## Computed mean nearest-neighbour distance and Fermi velocity across crystals of space group P-4m2

Below you'll find mean nearest-neighbour distance and Fermi velocity of 16 crystals of space group P-4m2, as calculated with PBE in Quantum ESPRESSO 7.5. Unlike the other columns, the mean atomic mass follows from the formula alone.

```
crystal  mean atomic mass (u)  mean nearest-neighbour distance (Å)  mean Fermi velocity (×10⁵ m/s)
TiAlSb2                 79.59                                 2.72                            1.58
VFeN2                   33.70                                 1.87                            2.23
VSiC2                   25.76                                 1.92                            2.83
CdCuS2                  60.02                                 2.36                            2.91
TiAlN2                  25.72                                 1.94                            2.97
ZrGe2Sn                 88.80                                 2.69                            3.47
NbGe2Sn                 89.22                                 2.60                            3.52
MoSiC2                  37.01                                 1.95                            3.79
TaSiC2                  58.26                                 1.98                            4.04
GePb2C                 124.76                                 2.49                            4.19
Sb2AsN                  83.11                                 2.43                            4.49
Al2AsN                  35.72                                 2.10                            4.71
AlSbP2                  52.67                                 2.47                            5.00
InAuP2                  93.43                                 2.47                            6.08
Ga2SbN                  68.80                                 2.23                            6.15
BSbP2                   48.63                                 2.21                            7.69
```

For these crystals, knowing the Fermi velocity tells you little about the mean atomic mass. Averaged over the 3 crystals that contain phosphorus, the Fermi velocity is 6.26 ×10⁵ m/s, compared with 3.61 ×10⁵ m/s for the rest.